# Computed bulk modulus and Debye temperature for crystals of space group P3m1

This table collects the bulk modulus and Debye temperature of 10 crystals of space group P3m1. Each value was calculated in LAMMPS with Stillinger-Weber.

| crystal | bulk modulus (GPa) | elastic Debye temperature (K) |
|---|---|---|
| Hg4TeSe3 | 48.1 | 154.92 |
| Zn3HgTe4 | 49.5 | 184.26 |
| ZnCdTe2 | 48.5 | 199.04 |
| Zn3Cd3Te5Se | 50.6 | 209.41 |
| Cd2HgSe3 | 52.9 | 220.20 |
| Zn2CdTe2Se | 55.4 | 222.91 |
| Zn3HgSe4 | 61.6 | 233.76 |
| Zn3CdTe2Se2 | 65.6 | 249.44 |
| ZnHgS2 | 86.8 | 254.39 |
| Zn3HgS4 | 82.6 | 268.11 |

The highest Debye temperature in the table belongs to Zn3HgS4 (268.11 K), the lowest to Hg4TeSe3 (154.92 K). The table shows a tendency for the bulk modulus to be higher in crystals whose Debye temperature is higher.

One counterexample is ZnCdTe2, whose Debye temperature of 199.04 K is higher than that of Zn3HgTe4 (184.26 K). Its bulk modulus of 48.5 GPa is nevertheless lower than the 49.5 GPa found for Zn3HgTe4. The 6 crystals that contain tellurium have a mean Debye temperature of 203.33 K, while the others average 244.12 K. In the series Zn3HgS4 268.11 K, Zn3HgSe4 233.76 K, Zn3HgTe4 184.26 K, one element is replaced by the next heavier member of its group, and the Debye temperature falls at each step.